Results for crystals of two elements: band gaps

For this sheet I ran PBEsol calculations in Elk on 14 crystals of two elements. The table gives the resulting band gaps. The structures used here had already been relaxed with rev-vdW-DF2. I obtained the mean atomic mass from the formula of each crystal, not from the calculations.

```
crystal            mean atomic mass (u)  band gap (eV)
PbS (Cmcm)                          120            1.0
PbO (Pmn2_1)                        112            1.6
MnI2 (C2/m)                         103            1.2
SnO (Pmn2_1)                         67            1.3
BAs (zinc blende)                    43            1.1
MnCl2 (R-3m)                         42            1.7
GaN (Fmm2)                           42            0.8
BN (R3m)                             12            4.0
BN (zinc blende)                     12            4.3
BN (P-6m2)                           12            4.2
BN (wurtzite)                        12            5.0
BN (P6_3/mmc)                        12            3.4
BN (Fmm2)                            12            3.3
BN (rock salt)                       12            1.2
```

Among these crystals, the band gap of BN (wurtzite) is largest, at 5.0 eV, while that of GaN is smallest, at 0.8 eV. Crystals with a higher mean atomic mass mostly have a smaller band gap. The tendency does not hold for PbO and GaN: although the mean atomic mass of PbO (112 u) is higher than that of GaN (42 u), the band gap of PbO (1.6 eV) is larger than that of GaN (0.8 eV). Split into two groups, the table gives a mean band gap of 3.3 eV for the 8 crystals that contain boron and 1.3 eV for all others.